Poisson's ratio, density and Young's modulus of crystals that contain platinum

Each row of the table is one of 11 crystals that contain platinum, and the columns give its Poisson's ratio, density and Young's modulus. The numbers were calculated in UPET with PET-OMat-S.

```
crystal      structure  Poisson's ratio  density (g/cm³)  Young's modulus (GPa)
PtIr7             Fmm2            0.361           21.738                  266.7
NiPtIr2           P3m1            0.347           18.840                  246.6
Ni2Pt2W           C2/m            0.330           16.740                  249.1
NiCuAuPt          Pmm2            0.352           15.167                  152.7
Pt3SiGe           Cmcm            0.363           14.303                  145.8
PtSb         NiAs type            0.406           12.318                   66.8
Al4Pt3Rh            R3            0.321           11.330                  196.6
Pd5PtSi2Ge        Amm2            0.372           10.560                  122.9
PtSe          P4_2/mmc            0.382           10.240                   73.2
PdPtSi2         Pmc2_1            0.330            9.765                  162.3
Pd3PtSi2Ge2     Cmc2_1            0.335            9.331                  135.8
```

The Young's modulus and the Poisson's ratio mostly move in opposite directions: a higher Young's modulus usually comes with a lower Poisson's ratio. PtIr7 and PdPtSi2 go against this tendency. PtIr7 has the higher Young's modulus of the two (266.7 GPa against 162.3 GPa), yet its Poisson's ratio (0.361) is higher than that of PdPtSi2 (0.330). A further exception is NiCuAuPt. Its Young's modulus is higher than that of Pd3PtSi2Ge2 (152.7 GPa against 135.8 GPa), but its Poisson's ratio is higher (0.352 against 0.335). The Young's modulus ranges from 66.8 GPa for PtSb to 266.7 GPa for PtIr7.